## Survey of basal-plane phonon-limited resistivity at 300 K, electron–phonon coupling constant, mean nearest-neighbour distance and electron mean free path at 300 K across crystals that contain niobium

The basal-plane phonon-limited resistivity at 300 K, electron–phonon coupling constant, mean nearest-neighbour distance and electron mean free path at 300 K tabulated here were calculated for 7 crystals that contain niobium. The calculations used r2SCAN and were run in the unnamed plane-wave code.

```
crystal   structure  basal-plane phonon-limited resistivity at 300 K (μΩ cm)  electron–phonon coupling λ  mean nearest-neighbour distance (Å)  electron mean free path at 300 K (nm)
TaNbN2          P-6                                                    16.11                         0.1                               2.0900                                   28.6
NbMo2        P4/mmm                                                     4.69                         0.3                               2.7568                                   16.9
Zr2NbSi2     P4/mbm                                                    13.89                         0.2                               2.5944                                   14.0
TiNbN          P3m1                                                    39.60                         0.2                               2.1200                                    9.4
Nb2Al3Ir   P6_3/mmc                                                    63.93                         0.4                               2.6147                                    4.7
Nb2Ru        I4/mmm                                                    27.61                         1.0                               2.7609                                    4.0
Ta3Nb2       I4/mmm                                                    17.25                         1.2                               2.8581                                    2.7
```

At 2.8581 Å, the mean nearest-neighbour distance of Ta3Nb2 exceeds that of every other entry, and at 2.0900 Å, the mean nearest-neighbour distance of TaNbN2 is below all the rest. Taken as a whole, the table suggests that a larger electron–phonon coupling constant usually accompanies a larger mean nearest-neighbour distance. One departure from the trend involves NbMo2 and Nb2Al3Ir. The mean nearest-neighbour distance is 2.7568 Å for NbMo2 and 2.6147 Å for Nb2Al3Ir, whereas the electron–phonon coupling constant is 0.3 and 0.4 respectively, so the electron–phonon coupling constant of NbMo2 is smaller despite its larger mean nearest-neighbour distance. A near match in mean nearest-neighbour distance, 2.7568 Å for NbMo2 and 2.7609 Å for Nb2Ru, does not carry over to the electron–phonon coupling constant, which is 0.3 and 1.0 respectively.